The table below lists the maximum shift of a host atom, defect formation energy and outward shift of the neighbours of 11 selenium vacancies, all calculated with SevenNet-l3i5 in SevenNet 0.13.0.

| crystal | crystal structure | defect | max. shift of a host atom (Å) | defect formation energy (eV) | mean outward shift of neighbours (Å) |
|---|---|---|---|---|---|
| GaSe | – | Se vacancy, sheet, cell of 35 atoms | 0.36 | 2.074 | 0.4 |
| SnSe2 | – | Se vacancy, sheet, cell of 35 atoms | 0.31 | -0.358 | 0.3 |
| TaWSe4 | – | Se vacancy (next to 1 Ta and 2 W), sheet, cell of 35 atoms | 0.11 | 2.042 | 0.1 |
| Sb2Se3 | – | Se vacancy (3-fold site), sheet, cell of 34 atoms | 0.28 | 0.784 | 0.1 |
| In2CdSe4 | P-42m | Se vacancy, cell of 27 atoms | 0.56 | 2.020 | -0.1 |
| MgZn3CdSe5 | Imm2 | Se vacancy (site 2 of 5), cell of 29 atoms | 1.00 | 3.580 | -0.2 |
| ZnCdSeS | P3m1 | Se vacancy (next to 3 Cd and 1 Zn), cell of 31 atoms | 0.60 | 2.180 | -0.3 |
| ZnCd2SeS2 | P3m1 | Se vacancy, cell of 23 atoms | 0.59 | 2.299 | -0.3 |
| MgZnCd4Se6 | Cm | Se vacancy (site 5 of 6), cell of 35 atoms | 0.74 | 2.499 | -0.3 |
| Zn6TeSe3S2 | P3m1 | Se vacancy (site 1 of 3), cell of 35 atoms | 0.77 | 3.690 | -0.4 |
| SrSe2 | I4/mcm | Se vacancy, cell of 23 atoms | 1.02 | 0.709 | -1.0 |

As a rule, though not in every case, the crystals with a larger outward shift of the neighbours are those with a smaller maximum shift of a host atom. The Se vacancy in GaSe and the Se vacancy in TaWSe4 go against this tendency: with an outward shift of the neighbours of 0.4 Å, the Se vacancy in GaSe exceeds the Se vacancy in TaWSe4 (0.1 Å) in this respect, yet its maximum shift of a host atom, 0.36 Å, is larger than that of the Se vacancy in TaWSe4, 0.11 Å. Across the table, the outward shift of the neighbours ranges from -1.0 Å for the Se vacancy in SrSe2 to 0.4 Å for the Se vacancy in GaSe.